### Crystals that contain gallium and their elastic constant C44 and volume per atom

Below, 12 crystals that contain gallium are compared by their elastic constant C44 and volume per atom. Every entry is a calculated result, obtained with PET-MAD-S 1.6 in UPET.

```
crystal       structure  C44 (GPa)  volume per atom (Å³)
AlGa3P4           P-4m2      63.52                  20.3
GaAs           wurtzite      33.18                  22.8
Al2GaP3           I-4m2      62.45                  20.4
V2GaP          P6_3/mmc     135.90                  14.6
Al2Ga3InN6         P31m      93.25                  11.6
GaAlN2              R3m     104.08                  10.9
AlGaCuSe4           I-4      26.06                  23.6
GaAl3As4          P-43m      51.98                  22.9
AlGaCu2Te4          I-4      33.01                  27.4
Al3Ga4Sb3As4        R3m      30.78                  25.5
GaInSbN             R3m      20.44                  21.7
Ga2InBi3           P3m1      19.16                  34.2
```

The volume per atom and the elastic constant C44 tend to move in opposite directions. AlGaCu2Te4 and GaInSbN run against this tendency. AlGaCu2Te4 has the larger volume per atom (27.4 Å³ against 21.7 Å³), yet its elastic constant C44 is higher (33.01 GPa against 20.44 GPa). The volume per atom ranges from 10.9 Å³ for GaAlN2 to 34.2 Å³ for Ga2InBi3.